This table holds the mean nearest-neighbour distance, density and formation energy that I calculated for 8 crystals that contain selenium. The calculations were done with PET-OMAD-S in UPET. I derived the mean atomic mass from each formula. It is not a calculated result.

| crystal | mean atomic mass (u) | mean nearest-neighbour distance (Å) | density (g/cm³) | formation energy (eV/atom) |
|---|---|---|---|---|
| MgSe (wurtzite) | 52 | 2.57 | 3.28 | -1.22 |
| Ge3SnSe2S6 (R-3m) | 57 | 2.46 | 4.63 | -0.29 |
| GeSn2Se4 (C2/m) | 89 | 2.73 | 5.89 | -0.32 |
| Pd4Te3Se4S (P1) | 96 | 2.53 | 7.69 | -0.28 |
| MgHgTeSe (P4/mmm) | 108 | 2.88 | 7.38 | -0.53 |
| Ge2BiSb3Te4Se4 (Cm) | 110 | 2.72 | 6.31 | -0.09 |
| Sn5Te4Se (C2/m) | 118 | 3.06 | 6.55 | -0.32 |
| Pb4Se3S (I4/mmm) | 137 | 3.00 | 8.20 | -0.53 |

The largest value of density in this set, 8.20 g/cm³, is that of Pb4Se3S. The smallest, 3.28 g/cm³, is that of MgSe. In most cases I see a higher mean atomic mass go along with a higher density. An exception is Pd4Te3Se4S: its density (7.69 g/cm³) is higher than that of Ge2BiSb3Te4Se4 (6.31 g/cm³), yet its mean atomic mass (96 u) is lower than that of Ge2BiSb3Te4Se4 (110 u). I find Ge2BiSb3Te4Se4 less dense than Pd4Te3Se4S despite its heavier atoms. The volume per atom explains it: 29.072 Å³ against 20.796 Å³. Density is mean atomic mass over volume per atom, so the larger volume of Ge2BiSb3Te4Se4 more than offsets its heavier atoms. The mean density is 6.98 g/cm³ for the 4 crystals that contain tellurium and 5.50 g/cm³ for those that do not.